**Table of surface energy and mean nearest-neighbour distance for films with (010) faces that contain nitrogen**

Calculations with PET-MAD-S 1.6 in UPET gave the surface energy and mean nearest-neighbour distance of 10 films with (010) faces that contain nitrogen, which are listed in the table.

```
crystal	crystal structure	film	surface energy (J/m²)	mean nearest-neighbour distance (Å)
ZrTiNb2N4(010)	C2/m	7.8 Å	2.6	2.075
Ti3MoN2(010)	Imm2	8.3 Å	2.3	2.017
HfTi2CN2(010)	Immm	4.4 Å	1.7	2.130
ZnSiN2(010)	Pna2_1	9.5 Å	2.2	1.772
Al2PN(010)	Cm	10.4 Å	1.0	1.976
Sc3Al2N5(010)	Immm	4.4 Å	1.2	2.084
HfTiN(010)	Cmmm	7.5 Å	2.7	2.128
Sc4AlInN6(010)	Pmmn	14.2 Å	2.9	2.118
Sc3AlN4(010)	C2/m	7.7 Å	3.0	2.042
ScInN2(010)	Pmmn	4.5 Å	1.1	2.213
```

At the two ends of the range of mean nearest-neighbour distance stood ScInN2(010) with 2.213 Å and ZnSiN2(010) with 1.772 Å. No clear connection between the surface energy and the mean nearest-neighbour distance appeared in these data.